### Table of formation energy and mean nearest-neighbour distance for crystals that contain cobalt

This update covers 9 crystals that contain cobalt, with the formation energy and mean nearest-neighbour distance of each calculated with r2SCAN in VASP.

| crystal | structure | formation energy (eV/atom) | mean nearest-neighbour distance (Å) |
|---|---|---|---|
| Co2NiSi6 | I4/mmm | -0.43 | 2.2929 |
| CoNiSi2 | P2_1 | -0.46 | 2.3124 |
| CoNi3RuSi10 | Imm2 | -0.40 | 2.3196 |
| CoNiPtSi6 | Imm2 | -0.42 | 2.3254 |
| Co2SeS | P-6m2 | -0.20 | 2.3555 |
| TiCoSi | half-Heusler | -0.54 | 2.3987 |
| TiTa2Co9 | R3m | -0.08 | 2.4560 |
| Co3Pt | Cu3Au type | -0.11 | 2.5842 |
| InCoSn2 | P-6m2 | 0.12 | 2.6393 |

Of the crystals in the table, InCoSn2 has the highest formation energy, at 0.12 eV/atom, and TiCoSi the lowest, at -0.54 eV/atom. As a rough rule here, the higher the formation energy, the larger the mean nearest-neighbour distance. The trend does not hold for CoNi3RuSi10 compared with TiCoSi. With -0.40 eV/atom against -0.54 eV/atom, CoNi3RuSi10 has the higher formation energy, but its mean nearest-neighbour distance of 2.3196 Å is smaller than that of TiCoSi, which is 2.3987 Å. The mean formation energy is -0.45 eV/atom among the 5 crystals that contain silicon and -0.07 eV/atom among those that don't.